We calculate the electron affinity and band gap of 12 films with (11-20) faces with HSE06, running VASP 6.6.1, and collect the results in this table. All structures use geometries that PBE relaxed beforehand.

| crystal | crystal structure | film | electron affinity (eV) | band gap (eV) |
|---|---|---|---|---|
| KCaCO3F(11-20) | P-6m2 | 7.7 Å | 1.6 | 5.4 |
| Li4SeS(11-20) | R-3m | 10.4 Å | 1.9 | 4.1 |
| ScGaN2(11-20) | P3m1 | 10.2 Å | 2.1 | 2.9 |
| AlInP2(11-20) | R3m | 4.0 Å | 3.4 | 2.8 |
| AlAs(11-20) | wurtzite | 4.0 Å | 3.4 | 2.7 |
| ZnAlInS4(11-20) | R3m | 7.9 Å | 4.0 | 2.5 |
| ZnBe3Te2S2(11-20) | R3m | 5.8 Å | 3.8 | 2.4 |
| Cd3TeSeS(11-20) | P3m1 | 6.6 Å | 3.8 | 2.3 |
| LiGaSe2(11-20) | – | 8 Å, Se at the surface | 4.1 | 2.3 |
| Al3AsP2(11-20) | P3m1 | 9.9 Å | 4.4 | 1.6 |
| GaInSb2(11-20) | R3m | 9.1 Å | 3.7 | 1.2 |
| NaBiTeSe(11-20) | R3m | 6.5 Å | 3.9 | 1.2 |

In most cases, a crystal whose electron affinity is larger has a smaller band gap. ZnAlInS4(11-20) and GaInSb2(11-20) run against this tendency: ZnAlInS4(11-20) has the larger electron affinity (4.0 eV against 3.7 eV), yet its band gap is larger (2.5 eV against 1.2 eV).